## Values of elastic constant C11, lattice parameter c and linear thermal expansion coefficient at 300 K obtained for crystals of space group R-3 that contain oxygen

Calculations with PET-OMAD-S in UPET 0.3.1 gave the elastic constant C11, lattice parameter c and linear thermal expansion coefficient at 300 K of 10 crystals of space group R-3 that contain oxygen, which are collected in the table below.

| crystal | C11 (GPa) | c (Å) | linear thermal expansion at 300 K (×10⁻⁶/K) |
|---|---|---|---|
| CaSnB2O6 | 257.2 | 16.04 | 6.33 |
| CaMgGe2O6 | 283.3 | 16.79 | 6.20 |
| NaSbO3 | 196.8 | 16.07 | 15.12 |
| ZnGeO3 | 349.1 | 13.84 | 7.22 |
| CdGeO3 | 297.6 | 15.00 | 8.19 |
| LiNbO3 | 208.0 | 14.15 | 21.03 |
| CdSnO3 | 248.0 | 14.99 | 9.05 |
| MgSiO3 | 427.2 | 13.60 | 6.79 |
| CaTiO3 | 264.9 | 14.88 | 7.58 |
| NaNbO3 | 192.7 | 15.70 | 14.12 |

The table showed a tendency for the elastic constant C11 to be lower in crystals where the linear thermal expansion coefficient at 300 K was larger. This tendency did not hold for CdGeO3 and CaSnB2O6. Although CdGeO3 had the larger linear thermal expansion coefficient at 300 K (8.19 ×10⁻⁶/K against 6.33 ×10⁻⁶/K), its elastic constant C11 of 297.6 GPa was higher than the 257.2 GPa of CaSnB2O6. The largest linear thermal expansion coefficient at 300 K in the table was that of LiNbO3 (21.03 ×10⁻⁶/K), and the smallest was that of CaMgGe2O6 (6.20 ×10⁻⁶/K). The 3 crystals that contain calcium had a mean linear thermal expansion coefficient at 300 K of 6.70 ×10⁻⁶/K, compared with 11.65 ×10⁻⁶/K for the others.